**Table of minimum direct gaps for crystals of space group Fdd2**

Values of minimum direct gaps are given for 8 crystals of space group Fdd2. They were obtained from LAK calculations run in VASP. The geometries were taken from a prior relaxation with r2SCAN. Mean atomic mass: computed from the formula, independent of the calculations.

| crystal | minimum direct gap (eV) | mean atomic mass (u) |
|---|---|---|
| NaBiTe2 | 1.3 | 121.8 |
| P2Se5 | 1.1 | 65.3 |
| Sr3P4 | 1.4 | 55.3 |
| HfP2S6 | 3.0 | 48.1 |
| ZrP2S6 | 2.6 | 38.4 |
| TiP2S6 | 1.8 | 33.6 |
| P2S5 | 2.1 | 31.7 |
| P2O5 | 6.5 | 20.3 |

Extremes of minimum direct gap: maximum 6.5 eV (P2O5), minimum 1.1 eV (P2Se5). Crystals with a larger minimum direct gap tend to have a lower mean atomic mass. A deviation: HfP2S6 has minimum direct gap 3.0 eV and mean atomic mass 48.1 u, while TiP2S6 has minimum direct gap 1.8 eV and mean atomic mass 33.6 u. Although the minimum direct gap of HfP2S6 is larger, its mean atomic mass is higher. The minimum direct gap decreases steadily down the group: P2O5 6.5 eV, P2S5 2.1 eV, P2Se5 1.1 eV.